## Computed longitudinal speed of sound, volume per atom, Poisson's ratio and shear modulus of crystals of space group P1

Each row holds one of 8 crystals of space group P1. The columns give the longitudinal speed of sound, volume per atom, Poisson's ratio and shear modulus, calculated with PET-MAD-S 1.6 in UPET.

| crystal | longitudinal speed of sound (km/s) | volume per atom (Å³) | Poisson's ratio | shear modulus (GPa) |
|---|---|---|---|---|
| AlIn5SbAs3P2 | 4.34 | 27.48 | 0.29 | 27.9 |
| Si3SnSe7S | 3.29 | 27.13 | 0.23 | 15.1 |
| CdAg2SnSe2S2 | 2.70 | 26.52 | 0.35 | 8.9 |
| Si4Ge4Sn3Pb | 4.38 | 25.84 | 0.27 | 30.9 |
| Mg4Ga2Ag2Se3S5 | 4.62 | 23.45 | 0.35 | 18.4 |
| AlGaCu2SeS3 | 5.23 | 19.24 | 0.32 | 31.8 |
| Al4B2P5N | 8.87 | 15.46 | 0.22 | 75.3 |
| Si2Ge3SnN8 | 8.19 | 11.26 | 0.29 | 105.3 |

Among these crystals, the longitudinal speed of sound is highest for Al4B2P5N (8.87 km/s). It is lowest for CdAg2SnSe2S2 (2.70 km/s). As a rule, a higher shear modulus comes with a higher longitudinal speed of sound. The trend is clear but not strict. Against the trend, the longitudinal speed of sound of AlIn5SbAs3P2 is lower than that of Mg4Ga2Ag2Se3S5, at 4.34 km/s against 4.62 km/s. This holds although the shear modulus of AlIn5SbAs3P2 is higher, at 27.9 GPa against 18.4 GPa. For the 4 crystals that contain sulfur, the longitudinal speed of sound averages 3.96 km/s. For all others it averages 6.44 km/s.